Using UPET, the Poisson's ratio, elastic constant C12 and mean nearest-neighbour distance of the 12 crystals of space group P6_3/mmc collected in this table were computed with PET-MAD-S 1.6. No calculation is involved in the mean atomic mass, which follows from the composition given by the formula.

| crystal | Poisson's ratio | C12 (GPa) | mean atomic mass (u) | mean nearest-neighbour distance (Å) |
|---|---|---|---|---|
| ScAl3C3 | 0.162 | 89.2 | 23.1 | 2.0638 |
| Li2MgGa | 0.308 | 36.6 | 27.0 | 2.6812 |
| Al | 0.336 | 72.3 | 27.0 | 2.8199 |
| V4SiC3 | 0.220 | 113.8 | 33.5 | 2.0990 |
| LiBeSb | 0.241 | 43.1 | 45.9 | 2.6160 |
| CuAgSi | 0.445 | 98.4 | 66.5 | 2.5493 |
| Zr2RuN | 0.306 | 101.5 | 74.4 | 2.4157 |
| ZrHfN2 | 0.206 | 106.3 | 74.4 | 2.2583 |
| NaPd2 | 0.316 | 61.8 | 78.6 | 2.7957 |
| Hf2SN2 | 0.337 | 168.7 | 83.4 | 2.2512 |
| NaIn2 | 0.247 | 19.4 | 84.2 | 3.0263 |
| Ag | 0.336 | 68.0 | 107.9 | 2.9085 |

Moving to entries with a higher elastic constant C12, one usually finds that the mean nearest-neighbour distance is smaller. An exception is Al: its elastic constant C12 (72.3 GPa) is higher than that of LiBeSb (43.1 GPa), yet its mean nearest-neighbour distance, 2.8199 Å, is larger than that of LiBeSb (2.6160 Å). ZrHfN2 and ScAl3C3 provide a further exception: with 106.3 GPa, the elastic constant C12 of ZrHfN2 is higher than the 89.2 GPa of ScAl3C3, while the mean nearest-neighbour distance of ZrHfN2, at 2.2583 Å, is larger than that of ScAl3C3 (2.0638 Å). Of all entries, NaIn2 has the lowest elastic constant C12 at 19.4 GPa, whereas Hf2SN2 reaches 168.7 GPa, the highest elastic constant C12 listed.